Calculated values of density of states near the Fermi level and substitution energy for point defects in crystals that contain sulfur

The table lists the density of states near the Fermi level and substitution energy of 12 point defects in crystals that contain sulfur, calculated with PBE+D3(BJ) in GPAW.

```
crystal    crystal structure                                                               defect  DOS within 0.4 eV of the Fermi level (states/eV per atom)  substitution energy (eV)
HfTiSe2S2                 Pm                                            P-doped, cell of 24 atoms                                                       0.22                     2.221
HfNbS4                  P2/m                                           Sb-doped, cell of 24 atoms                                                       0.27                     2.471
VBiS4                  P-6m2                                           Pb-doped, cell of 24 atoms                                                       0.68                     0.244
NbMoSe3S                P3m1                                            I-doped, cell of 24 atoms                                                       0.35                     0.493
TiSn2Se5S                 Cm                                           Bi-doped, cell of 27 atoms                                                       0.29                     0.559
HfVS4                  P-3m1                                           Ta-doped, cell of 24 atoms                                                       0.45                     1.302
NbMo3S8                 Pmm2                                           Sb-doped, cell of 24 atoms                                                       0.27                     2.171
Hf3ReS8                P-6m2                                           Sb-doped, cell of 36 atoms                                                       0.31                     4.595
Pt2TeS3                 P3m1                                            N-doped, cell of 24 atoms                                                       0.28                     3.718
ReSnS4                 P-6m2                                           Se-doped, cell of 24 atoms                                                       0.35                     0.180
TaVS4                  P-6m2                                           Nb-doped, cell of 24 atoms                                                       0.53                    −0.019
TiS2               CdI2 type  P-doped, +1.5% biaxial strain in the (0001) plane, cell of 27 atoms                                                       0.22                     2.006
```

- Values of the substitution energy lie between −0.019 eV, for Nb-doped TaVS4, and 4.595 eV, for Sb-doped Hf3ReS8.
- Where the density of states near the Fermi level is higher, the substitution energy is usually lower.
- The trend does not hold for Sb-doped Hf3ReS8 and P-doped TiS2. Although the density of states near the Fermi level of Sb-doped Hf3ReS8 is higher (0.31 states/eV per atom compared with 0.22 states/eV per atom), its substitution energy is higher, at 4.595 eV against 2.006 eV.
- The mean substitution energy is 0.509 eV among the 3 crystals that contain vanadium and 2.046 eV among the rest.

Defect energies are for neutral defects, with atoms exchanged with the pure elements.